This table covers 8 point defects in crystals that contain hafnium. The distance to the site's neighbours, substitution energy and change in volume per atom shown for each were computed with PET-OMat-S+D3(BJ), and the runs were done in UPET 0.3.1.

```json
[
  {"crystal": "HfS3", "crystal structure": "P2_1/m", "defect": "Sb-doped, cell of 32 atoms", "mean distance to neighbours (Å)": 2.854, "substitution energy (eV)": 3.769, "change in volume (%)": 2.0},
  {"crystal": "HfPtSe2S2", "crystal structure": "Pm", "defect": "Br-doped, cell of 24 atoms", "mean distance to neighbours (Å)": 2.854, "substitution energy (eV)": -0.477, "change in volume (%)": 0.8},
  {"crystal": "HfSn2SeS5", "crystal structure": "P3m1", "defect": "Cl-doped, cell of 36 atoms", "mean distance to neighbours (Å)": 2.742, "substitution energy (eV)": -1.074, "change in volume (%)": -1.1},
  {"crystal": "HfSn4Se3S7", "crystal structure": "Cm", "defect": "As-doped, cell of 30 atoms", "mean distance to neighbours (Å)": 2.712, "substitution energy (eV)": 1.447, "change in volume (%)": -0.4},
  {"crystal": "HfSeS", "crystal structure": "P3m1", "defect": "Sb-doped, cell of 27 atoms", "mean distance to neighbours (Å)": 2.707, "substitution energy (eV)": 4.106, "change in volume (%)": 1.5},
  {"crystal": "ZrHfS4", "crystal structure": "P-3m1", "defect": "Cl-doped, cell of 24 atoms", "mean distance to neighbours (Å)": 2.664, "substitution energy (eV)": -0.632, "change in volume (%)": -0.6},
  {"crystal": "HfTiCl8", "crystal structure": "P2", "defect": "V-doped, cell of 40 atoms", "mean distance to neighbours (Å)": 2.344, "substitution energy (eV)": 2.356, "change in volume (%)": -0.3},
  {"crystal": "ZrHfSi2O8", "crystal structure": "I-4", "defect": "Ga-doped, cell of 24 atoms", "mean distance to neighbours (Å)": 1.851, "substitution energy (eV)": 4.661, "change in volume (%)": 2.9}
]
```

If you sort the crystals by change in volume per atom, the substitution energy mostly increases along with it, though a few crystals break the pattern. Compare Sb-doped HfS3 and Sb-doped HfSeS. The change in volume per atom is larger for Sb-doped HfS3 (2.0 % against 1.5 %), but the substitution energy of Sb-doped HfS3 is lower (3.769 eV against 4.106 eV), contrary to the trend. The change in volume per atom spans from -1.1 % for Cl-doped HfSn2SeS5 to 2.9 % for Ga-doped ZrHfSi2O8.